The table below lists 15 films with (11-20) faces with their band gap and mean nearest-neighbour distance, all of them calculated with LDA in Quantum ESPRESSO.

| crystal | crystal structure | film | band gap (eV) | mean nearest-neighbour distance (Å) |
|---|---|---|---|---|
| Sr2CaF6(11-20) | P-3m1 | 5.9 Å | 5.48 | 2.3177 |
| ZnS(11-20) | R3m | 5.6 Å | 2.64 | 2.2393 |
| Sc2Ga5In3N10(11-20) | – | 8 Å, Sc at the surface | 1.46 | 1.9381 |
| Cd2TeSe(11-20) | P3m1 | 8.8 Å | 1.45 | 2.6115 |
| YSc2AlN4(11-20) | R3m | 4.7 Å | 1.16 | 1.9850 |
| Sn2AsI(11-20) | R-3m | 4.2 Å | 0.73 | 2.7864 |
| InN(11-20) | wurtzite | 5.3 Å | 0.35 | 2.0686 |
| GaInAsN(11-20) | P3m1 | 7.1 Å | 0.25 | 2.1315 |
| ScGaN2(11-20) | R-3m | 4.6 Å | 0.19 | 2.0192 |
| BaSi2(11-20) | P6/mmm | 6.1 Å | 0.00 | 2.7137 |
| Cu2Au(11-20) | CdI2 type | 5.4 Å | 0.00 | 2.4179 |
| SiC(11-20) | R-3m | 6.1 Å | 0.00 | 1.6573 |
| Ti2CN(11-20) | R-3m | 4.5 Å | 0.00 | 2.0524 |
| SrPtAs(11-20) | P6_3/mmc | 4.2 Å | 0.00 | 2.5858 |
| NiPd(11-20) | R-3m | 6.6 Å | 0.00 | 2.4552 |

In this table the mean nearest-neighbour distance and the band gap don't show any clear relation to each other. If you run down the column, Sn2AsI(11-20) has the largest mean nearest-neighbour distance at 2.7864 Å, and SiC(11-20) has the smallest at 1.6573 Å.